### Calculated minimum optical phonon frequency and elastic constant C33 of crystals of space group P3m1

We calculated the minimum optical phonon frequency and elastic constant C33 of 9 crystals of space group P3m1 with PBE+D3(BJ), using VASP 6.6.1, and collected the results in the table.

| crystal | min. optical phonon at Γ (cm⁻¹) | C33 (GPa) |
|---|---|---|
| TiPI | 115 | 57 |
| ZrPI | 94 | 50 |
| HfPI | 81 | 48 |
| Al2SbAs | 52 | 130 |
| Zn3Te2Se | 36 | 96 |
| TiSnSeS3 | 30 | 39 |
| Sn2SeS3 | 29 | 31 |
| Al2SeS | 23 | 36 |
| GaIn3TeSe3 | 13 | 38 |

As a rule, the higher the minimum optical phonon frequency, the higher the elastic constant C33, though not without exceptions. One pair that goes against it is TiPI (minimum optical phonon frequency 115 cm⁻¹, elastic constant C33 57 GPa) and Al2SbAs (minimum optical phonon frequency 52 cm⁻¹, elastic constant C33 130 GPa). TiPI has the higher minimum optical phonon frequency, yet its elastic constant C33 is lower.

Likewise, ZrPI has a higher minimum optical phonon frequency than Zn3Te2Se (94 cm⁻¹ and 36 cm⁻¹), while its elastic constant C33 is lower (50 GPa and 96 GPa). A series in which one element moves down its group shows the minimum optical phonon frequency decreasing at every step: TiPI 115 cm⁻¹, ZrPI 94 cm⁻¹, HfPI 81 cm⁻¹. The minimum optical phonon frequency ranges from 13 cm⁻¹ for GaIn3TeSe3 up to 115 cm⁻¹ for TiPI.